Comparing band gaps in crystals of space group Imm2

We calculated the band gaps of 14 crystals of space group Imm2 with HSEsol, using VASP. The results are shown in the table below. The atomic positions and cell shapes come from an earlier relaxation with PBEsol. The column with the mean atomic mass is different from the others, because it depends only on the formula and not on any calculation.

\begin{tabular}{lrr}
\hline
crystal & mean atomic mass (u) & band gap (eV) \\
\hline
Sc3AlInN5 & 35 & 2.13 \\
Si5Ge & 36 & 1.07 \\
Ca6SiGeO2 & 37 & 0.61 \\
Al5As2P3 & 38 & 2.09 \\
Mg6SiGeSn & 41 & 0.47 \\
Mg4CdSe4S & 56 & 3.06 \\
Rb2TiBr2Cl4 & 58 & 2.67 \\
SiGe4 & 64 & 1.00 \\
Zn4CdSe4S & 72 & 2.17 \\
GaIn2AsP2 & 73 & 1.31 \\
SiSn & 73 & 0.26 \\
Al2In5As6P & 79 & 1.01 \\
Sc2GeTe2Se2 & 82 & 0.90 \\
Al2Ga3Sb5 & 87 & 1.15 \\
\hline
\end{tabular}

If we compare the band gap with the mean atomic mass, no clear pattern appears. Knowing one of them here does not tell us much about the other.